The maximum gap near the Fermi level and maximum atomic spin moment in this table came from r2SCAN0 calculations run in VASP, one for each of the 8 point defects in crystals that contain oxygen. We did not relax the structures in these runs. That had been done beforehand with PBE.

\begin{tabular}{lrrrr}
\hline
crystal & crystal structure & defect & max. gap near the Fermi level (eV) & max. spin moment of an atom (μB) \\
\hline
AlGaO3 & C2/m & 25\% Mg & 4.519 & 0.22 \\
Sr2CaO3 & P-3m1 & Ca vacancy, −2.4\% biaxial strain in the (0001) plane, cell of 23 atoms & 4.366 & 0.27 \\
Y2TaNbO8 & C2 & Hf-doped, cell of 24 atoms & 4.323 & 0.38 \\
Zr3HfO8 & Amm2 & Ta-doped, cell of 24 atoms & 4.004 & 0.74 \\
Si3GeO8 & Cmmm & Si vacancy (site 1 of 2), cell of 23 atoms & 3.457 & 0.70 \\
Al3GaO6 & R3 & 16.7\% Sn & 3.304 & 0.37 \\
SiGeO4 & Cmmm & Si vacancy, cell of 23 atoms & 2.731 & 0.61 \\
AlGaIn2O6 & P-6m2 & Hg-doped, cell of 30 atoms & 2.513 & 0.13 \\
\hline
\end{tabular}

Put side by side, maximum atomic spin moment and maximum gap near the Fermi level showed no clear relation for these crystals.